**Young's modulus and Poisson's ratio across crystals of space group I-42d**

Below are 9 crystals of space group I-42d with their Young's modulus and Poisson's ratio, calculated with LDA using SIESTA 5.4.2.

```
crystal  Young's modulus (GPa)  Poisson's ratio
InAgSe2                  38.64            0.399
TlCuTe2                  45.18            0.346
AlAuTe2                  50.24            0.366
GaAuTe2                  51.16            0.360
AgGaS2                   56.42            0.379
MgSiAs2                  73.73            0.312
ZnGeAs2                  98.37            0.264
MgSiN2                  244.35            0.272
CO2                     308.96            0.180
```

As a rule, a higher Young's modulus comes with a lower Poisson's ratio here, with some exceptions. AgGaS2 and TlCuTe2 go against this. AgGaS2 has the higher Young's modulus (56.42 GPa against 45.18 GPa), yet its Poisson's ratio is higher (0.379 against 0.346). In the table, 3 crystals contain tellurium. Their mean Young's modulus is 48.86 GPa, compared with 136.75 GPa for the rest.